The mean nearest-neighbour distance and formation energy of crystals that contain gallium as calculated

Using SIESTA with PBE+D3(BJ), the mean nearest-neighbour distance and formation energy were calculated for 13 crystals that contain gallium, and the table below presents them side by side. Mean atomic mass is included for comparison, but it comes from the formula and not from the calculations.

```
crystal,mean atomic mass (u),mean nearest-neighbour distance (Å),formation energy (eV/atom)
Al2GaSe2S (Cm),52.28,2.41,-0.73
Al3Ga2InSe4S2 (Cm),59.60,2.43,-0.69
Ga2SeS (P3m1),62.62,2.43,-0.67
GaInS2 (R3m),62.17,2.46,-0.66
Ga4Se3S (P3m1),68.48,2.45,-0.62
ZnGa2Se4 (Ama2),74.39,2.44,-0.60
GaIn2Se2S (Cm),81.56,2.55,-0.56
Al5Ga3SbP7 (Cm),42.67,2.38,-0.42
GaInN2 (Cm),53.14,2.02,-0.35
Ga8SbP7 (Cm),56.02,2.39,-0.32
Ga3SbAsP (Cm),72.80,2.45,-0.22
Ga4Sb2AsP (P-4m2),78.54,2.51,-0.18
GaIn2SbP2 (P3m1),80.51,2.52,-0.13
```

GaIn2Se2S stands out with a mean nearest-neighbour distance of 2.55 Å, the largest in the table, while the mean nearest-neighbour distance of GaInN2, at 2.02 Å, is the smallest. If we order the crystals by mean atomic mass, we see that those with a higher mean atomic mass mostly also have a larger mean nearest-neighbour distance, though not in every case. A counterexample is provided by ZnGa2Se4, whose mean atomic mass of 74.39 u is higher than the 62.17 u of GaInS2, while its mean nearest-neighbour distance (2.44 Å) is nevertheless smaller than the 2.46 Å of GaInS2.